For this exercise we calculated the formation energy, bulk modulus and longitudinal speed of sound of 8 crystals that contain oxygen with MACE-MPA-0, using MACE 0.3.16, and collected the results in the table.

```
crystal	structure	formation energy (eV/atom)	bulk modulus (GPa)	longitudinal speed of sound (km/s)
ScTaO4	Pbcn	-3.294	193.6	6.993
LaNdO3	P3m1	-3.551	117.3	4.947
KHf2BiO6	Amm2	-2.852	134.6	5.335
Si2TeO3	C2	-2.021	33.5	4.503
Ca2SiGeO6	Fm-3m	-2.633	178.7	8.901
Ti2NbO6	C222	-2.955	67.3	5.821
TiTaPb2O6	Fm-3m	-2.353	157.3	5.129
Ba2TiSnO6	P4/mmm	-2.768	145.8	6.407
```

We looked for a link between the longitudinal speed of sound and the formation energy in this table and found none that is clear. The formation energy is highest for Si2TeO3, at -2.021 eV/atom, and lowest for LaNdO3, at -3.551 eV/atom.